## Calculated band gap and effective electron mass for crystals of space group R3m

This table holds calculated values of band gap and effective electron mass for 13 crystals of space group R3m. The calculations used PBE and were run in SIESTA 5.4.2. The mean atomic mass is not a result of the calculations. It follows directly from the formula.

| crystal | band gap (eV) | electron mass (mₑ) | mean atomic mass (u) |
|---|---|---|---|
| Hg2Pb2SeS3 | 0.74 | 0.22 | 123.84 |
| Zn5Te3Se2 | 0.70 | 0.09 | 86.76 |
| Al4Sb2AsP | 0.45 | 0.17 | 57.17 |
| Al5Sb2As2P | 0.55 | 0.12 | 55.92 |
| Zn4CdS5 | 1.72 | 0.17 | 53.42 |
| Al2AsP | 1.45 | 0.33 | 39.96 |
| InBN2 | 0.81 | 0.15 | 38.41 |
| ZrSiC2 | 1.00 | 0.49 | 35.83 |
| Zn3AlGaO6 | 1.33 | 0.24 | 35.35 |
| HfSi4GeN8 | 1.34 | 0.31 | 33.97 |
| Sc3AlGaN5 | 0.72 | 0.40 | 30.16 |
| K2ZrAlBO6 | 3.48 | 0.51 | 27.56 |
| ScBN2 | 2.56 | 1.26 | 20.95 |

- The table shows a tendency for the mean atomic mass to drop as the effective electron mass rises.
- Compare Hg2Pb2SeS3 and Al5Sb2As2P: the effective electron mass is 0.22 mₑ for Hg2Pb2SeS3 and 0.12 mₑ for Al5Sb2As2P, while the mean atomic mass is 123.84 u and 55.92 u. Against the tendency, the mean atomic mass of Hg2Pb2SeS3 is higher.
- ScBN2 reaches the largest effective electron mass in the table (1.26 mₑ), while Zn5Te3Se2 has the smallest (0.09 mₑ).
- Averaged over the 3 crystals that contain boron, the effective electron mass is 0.64 mₑ. The remaining crystals average 0.25 mₑ.